This table holds calculated minimum direct gap, lattice parameter c, maximum zone-centre phonon frequency without LO shift and minimum optical phonon frequency for 7 crystals of space group R3c that contain oxygen. The method is PBE, and the program is Quantum ESPRESSO 7.5.

```
crystal,minimum direct gap (eV),c (Å),"max. phonon at Γ, no LO shift (cm⁻¹)",min. optical phonon at Γ (cm⁻¹)
MgSiO3,5.2,12.5675,808.96,267.2
LuAlO3,5.2,13.0247,715.53,115.9
AlGaO3,3.7,13.3474,685.28,179.1
ScAlO3,4.8,13.3495,678.32,227.6
AlInO3,2.3,13.4974,657.86,140.3
ScGaO3,3.7,13.9433,626.19,155.3
ScInO3,2.7,14.6112,607.91,133.1
```

Minimum direct gap falls at each step down the group: ScAlO3 4.8 eV, ScGaO3 3.7 eV, ScInO3 2.7 eV. As maximum zone-centre phonon frequency without LO shift rises, minimum direct gap mostly rises too. Against this tendency, the maximum zone-centre phonon frequency without LO shift of AlGaO3 exceeds that of ScAlO3 (685.28 cm⁻¹ against 678.32 cm⁻¹), while its minimum direct gap is smaller: 3.7 eV against 4.8 eV.